# The maximum shift of a host atom and gap between filled and empty levels of oxygen vacancies from calculation

Below are the maximum shift of a host atom and gap between filled and empty levels of 17 oxygen vacancies, all calculated with PBEsol using VASP 6.6.1.

```json
[
  {"crystal": "Mg5ZnO6", "crystal structure": "C2/m", "defect": "O vacancy (next to 4 Mg and 2 Zn), cell of 23 atoms", "max. shift of a host atom (Å)": 0.268, "gap between filled and empty levels (eV)": 2.126},
  {"crystal": "SiGe2SnO8", "crystal structure": "Cmmm", "defect": "O vacancy (next to 1 Ge, 1 Si and 1 Sn), cell of 23 atoms", "max. shift of a host atom (Å)": 0.497, "gap between filled and empty levels (eV)": 1.737},
  {"crystal": "ScAl2GaO6", "crystal structure": "R3", "defect": "O vacancy (site 1 of 2), cell of 39 atoms", "max. shift of a host atom (Å)": 0.216, "gap between filled and empty levels (eV)": 1.998},
  {"crystal": "La2O3", "crystal structure": "P-3m1", "defect": "O vacancy (6-fold site), cell of 29 atoms", "max. shift of a host atom (Å)": 0.069, "gap between filled and empty levels (eV)": 0.372},
  {"crystal": "Mg3Zn2CdO6", "crystal structure": "Cm", "defect": "O vacancy (site 6 of 6), cell of 23 atoms", "max. shift of a host atom (Å)": 0.706, "gap between filled and empty levels (eV)": 1.664},
  {"crystal": "HfTiSi2O8", "crystal structure": "P3", "defect": "O vacancy (site 3 of 4), cell of 35 atoms", "max. shift of a host atom (Å)": 0.309, "gap between filled and empty levels (eV)": 3.032},
  {"crystal": "HfO2", "crystal structure": "Pca2_1", "defect": "O vacancy (4-fold site), cell of 23 atoms", "max. shift of a host atom (Å)": 0.070, "gap between filled and empty levels (eV)": 1.343},
  {"crystal": "Mg5CdO6", "crystal structure": "C2/m", "defect": "O vacancy (next to 2 Cd and 4 Mg), cell of 23 atoms", "max. shift of a host atom (Å)": 0.288, "gap between filled and empty levels (eV)": 2.054},
  {"crystal": "HfSi2GeO8", "crystal structure": "I-4", "defect": "O vacancy (3-fold site), cell of 23 atoms", "max. shift of a host atom (Å)": 0.699, "gap between filled and empty levels (eV)": 2.795},
  {"crystal": "MgGeO3", "crystal structure": "Cmcm", "defect": "O vacancy (4-fold site), cell of 29 atoms", "max. shift of a host atom (Å)": 0.348, "gap between filled and empty levels (eV)": 2.081},
  {"crystal": "MgZn4Cd3O8", "crystal structure": "P3m1", "defect": "O vacancy (next to 3 Cd and 1 Zn), cell of 31 atoms", "max. shift of a host atom (Å)": 0.308, "gap between filled and empty levels (eV)": 0.671},
  {"crystal": "Mg4ZnO5", "crystal structure": "R-3m", "defect": "O vacancy (site 2 of 3), cell of 39 atoms", "max. shift of a host atom (Å)": 0.016, "gap between filled and empty levels (eV)": 1.038},
  {"crystal": "Al4GeO8", "crystal structure": "C2/m", "defect": "O vacancy (next to 2 Al and 1 Ge), cell of 25 atoms", "max. shift of a host atom (Å)": 0.266, "gap between filled and empty levels (eV)": 2.416},
  {"crystal": "AgReO4", "crystal structure": "I4_1/a", "defect": "O vacancy, cell of 23 atoms", "max. shift of a host atom (Å)": 1.450, "gap between filled and empty levels (eV)": 1.333},
  {"crystal": "HfSiO4", "crystal structure": "F-43m", "defect": "O vacancy, cell of 23 atoms", "max. shift of a host atom (Å)": 0.307, "gap between filled and empty levels (eV)": 3.710},
  {"crystal": "HfTiGe2O8", "crystal structure": "Immm", "defect": "O vacancy (next to 2 Ge and 1 Hf), cell of 35 atoms", "max. shift of a host atom (Å)": 0.689, "gap between filled and empty levels (eV)": 1.129},
  {"crystal": "SiSn3O8", "crystal structure": "Immm", "defect": "O vacancy (next to 1 Si), cell of 35 atoms", "max. shift of a host atom (Å)": 0.671, "gap between filled and empty levels (eV)": 1.575}
]
```

At the top of the gap between filled and empty levels range is the O vacancy in HfSiO4 with 3.710 eV, and at the bottom is the O vacancy in La2O3 with 0.372 eV. In this table, the maximum shift of a host atom and the gap between filled and empty levels show no clear relation. The maximum shift of a host atom hardly differs between the O vacancy in MgZn4Cd3O8 (0.308 Å) and the O vacancy in HfSiO4 (0.307 Å), while the gap between filled and empty levels does: 0.671 eV against 3.710 eV. For the crystals that contain silicon, 5 in all, the mean gap between filled and empty levels comes to 2.570 eV, against 1.519 eV for the remaining ones.